Calculations with PBEsol in VASP 6.6.1 provided the maximum zone-centre phonon frequency without LO shift, minimum direct gap and volume per atom of the 9 crystals that contain strontium in the table.

```json
[
  {"crystal": "Sr2Au2SeSF2", "structure": "P4mm", "max. phonon at Γ, no LO shift (cm⁻¹)": 290.3, "minimum direct gap (eV)": 0.282, "volume per atom (Å³)": 18.7},
  {"crystal": "Sr2Ge", "structure": "Pnma", "max. phonon at Γ, no LO shift (cm⁻¹)": 152.0, "minimum direct gap (eV)": 0.295, "volume per atom (Å³)": 32.5},
  {"crystal": "NaSrP", "structure": "P-62m", "max. phonon at Γ, no LO shift (cm⁻¹)": 248.1, "minimum direct gap (eV)": 1.252, "volume per atom (Å³)": 24.7},
  {"crystal": "Cs2SrSnCl6", "structure": "P4/mmm", "max. phonon at Γ, no LO shift (cm⁻¹)": 254.0, "minimum direct gap (eV)": 1.495, "volume per atom (Å³)": 34.7},
  {"crystal": "Sr2TaBiO6", "structure": "R-3", "max. phonon at Γ, no LO shift (cm⁻¹)": 755.5, "minimum direct gap (eV)": 2.330, "volume per atom (Å³)": 14.7},
  {"crystal": "SrTaSbO6", "structure": "F-43m", "max. phonon at Γ, no LO shift (cm⁻¹)": 929.6, "minimum direct gap (eV)": 2.929, "volume per atom (Å³)": 13.6},
  {"crystal": "Sr2LaNbO6", "structure": "Fm-3m", "max. phonon at Γ, no LO shift (cm⁻¹)": 833.9, "minimum direct gap (eV)": 3.101, "volume per atom (Å³)": 15.7},
  {"crystal": "BaSrZr2O6", "structure": "I-42m", "max. phonon at Γ, no LO shift (cm⁻¹)": 787.6, "minimum direct gap (eV)": 3.524, "volume per atom (Å³)": 14.2},
  {"crystal": "SrZrO3", "structure": "Pnma", "max. phonon at Γ, no LO shift (cm⁻¹)": 777.5, "minimum direct gap (eV)": 3.761, "volume per atom (Å³)": 13.7}
]
```

The largest volume per atom in the table is found for Cs2SrSnCl6, with 34.7 Å³. The smallest volume per atom is that of SrTaSbO6, with 13.6 Å³. The volume per atom tends to decrease as the maximum zone-centre phonon frequency without LO shift increases: crystals whose maximum zone-centre phonon frequency without LO shift is higher mostly have a smaller volume per atom. One deviation concerns Sr2LaNbO6 and SrZrO3: with 833.9 cm⁻¹ against 777.5 cm⁻¹, Sr2LaNbO6 has the higher maximum zone-centre phonon frequency without LO shift, yet its volume per atom, 15.7 Å³, is larger than the 13.7 Å³ of SrZrO3.